**Calculated values of density and volume per atom for crystals of space group C222**

Using UPET 0.3.1 with PET-OMAD-S, I obtained the density and volume per atom of 7 crystals of space group C222, listed in the table below. The column with the mean atomic mass is determined by the formula of each crystal rather than by the calculations.

```
crystal,density (g/cm³),volume per atom (Å³),mean atomic mass (u)
Ti2SnO6,2.754,20.8,34
Ti2NbSi6,4.705,14.0,40
AuPdSn8,8.624,24.1,125
Mg2ZnCd3Te6,5.128,32.8,101
AlGa2P3,3.548,20.2,43
Zn5TeSeS3,4.879,21.4,63
Si10SnC,3.027,18.8,34
```

Of the crystals in the table, Mg2ZnCd3Te6 has the largest volume per atom (32.8 Å³) and Ti2NbSi6 the smallest (14.0 Å³). Crystals with a higher mean atomic mass tend to have a larger volume per atom as well, although the trend is not without exceptions. The tendency does not hold for Ti2NbSi6 and Ti2SnO6. The mean atomic mass of Ti2NbSi6 is higher (40 u, against 34 u for Ti2SnO6). Its volume per atom is smaller (14.0 Å³, against 20.8 Å³).